# Vanadium-doped crystals: calculated distance to the site's neighbours and change in volume per atom

Calculations with PET-OMat-S in UPET provided the distance to the site's neighbours and change in volume per atom of 6 vanadium-doped crystals, which are listed in the table below.

| crystal | crystal structure | defect | mean distance to neighbours (Å) | change in volume (%) |
|---|---|---|---|---|
| Si2GeO6 | C2 | V-doped, cell of 36 atoms | 1.81 | 2.1 |
| WMoO6 | P4cc | V-doped, cell of 32 atoms | 1.87 | -0.2 |
| TiZnO3 | R-3 | V-doped, cell of 40 atoms | 1.98 | -0.2 |
| ZrHfCrN3 | P3m1 | V-doped, cell of 36 atoms | 2.17 | 0.4 |
| Ti2Nb2CN3 | Pmmm | V-doped, cell of 32 atoms | 2.18 | -0.3 |
| TaNb2P3 | P-6m2 | V-doped, cell of 24 atoms | 2.49 | -1.3 |

The distance to the site's neighbours and the change in volume per atom tend to move in opposite directions: where the distance to the site's neighbours is larger, the change in volume per atom is mostly smaller. The comparison of V-doped ZrHfCrN3 with V-doped WMoO6 departs from the trend: the distance to the site's neighbours is 2.17 Å for V-doped ZrHfCrN3 and 1.87 Å for V-doped WMoO6, but the change in volume per atom is 0.4 % and -0.2 %, so V-doped ZrHfCrN3 has the larger value. Among these crystals, V-doped Si2GeO6 has the largest change in volume per atom, at 2.1 %, and V-doped TaNb2P3 the smallest, at -1.3 %. Of the crystals in the table, 3 contain oxygen. Their mean change in volume per atom is 0.6 %, against -0.4 % for the others.